For 14 films that contain magnesium I computed density of states near the Fermi level, surface energy and band gap at the PBEsol level in VASP 6.6.1. The table gives the values.

```
crystal          crystal structure    film  DOS within 0.2 eV of the Fermi level (states/eV per atom)  surface energy (J/m²)  band gap (eV)
MgTaN2(110)                 P4/mmm  10.9 Å                                                      0.173                  1.342           0.00
MgCu2O3(010)                  Pmmn  18.7 Å                                                      0.475                  1.448           0.00
MgCu(110)                     P4mm   8.8 Å                                                      0.377                  1.063           0.00
MgAl2Si2(11-20)              P-3m1   6.1 Å                                                      0.328                  1.030           0.00
Mg2Hg(100)                    Pnma   9.2 Å                                                      0.354                  0.759           0.00
MgCuAs(001)                 P4/nmm  18.7 Å                                                      0.082                  0.661           0.00
YMgRu(010)                    Cmcm   4.5 Å                                                      1.189                  1.446           0.00
MgAg(110)                CsCl type  13.9 Å                                                      0.361                  1.006           0.00
MgAl2Cu(001)                  Cmcm   3.6 Å                                                      0.806                  1.612           0.00
Sr5Mg(10-10)                   R32   4.0 Å                                                      1.378                  0.431           0.00
Li5Mg(11-20)                 P-6m2   9.2 Å                                                      0.569                  0.574           0.00
MgSb2(010)                  P2_1/m   6.0 Å                                                      0.349                  0.510           0.00
MgZrInRu(110)                 P4mm   6.9 Å                                                      0.788                  1.496           0.00
BaMg2Pb2(100)               P4/nmm   7.4 Å                                                      0.601                  0.659           0.00
```

The highest surface energy in the table belongs to MgAl2Cu(001) (1.612 J/m²), the lowest to Sr5Mg(10-10) (0.431 J/m²). Comparing the surface energy with the density of states near the Fermi level, I find no consistent pattern. I obtain almost equal surface energies for MgCuAs(001) and BaMg2Pb2(100), 0.661 J/m² and 0.659 J/m², yet a density of states near the Fermi level of 0.082 states/eV per atom for MgCuAs(001) and 0.601 states/eV per atom for BaMg2Pb2(100).